We list below the Poisson's ratio, effective electron mass and entropy at 298 K of 6 crystals with the rock-salt structure that contain bromine. None of these numbers is measured: all come from PBEsol calculations run in Quantum ESPRESSO 7.5.

```
crystal  Poisson's ratio  electron mass (mₑ)  entropy at 298 K (J/(K·mol of atoms))
TlBr                0.34                 0.3                                   60.6
CsBr                0.30                 0.4                                   58.5
RbBr                0.29                 0.4                                   54.1
KBr                 0.28                 0.4                                   48.1
NaBr                0.26                 0.3                                   43.2
LiBr                0.23                 0.3                                   36.0
```

- Of all the crystals in the table, TlBr has the highest Poisson's ratio, 0.34, and LiBr the lowest, 0.23.
- In this table the ranking by entropy at 298 K and the ranking by Poisson's ratio are identical.
- Along LiBr 0.23, NaBr 0.26, KBr 0.28, RbBr 0.29, CsBr 0.30, where a single element moves down its group, the Poisson's ratio increases steadily.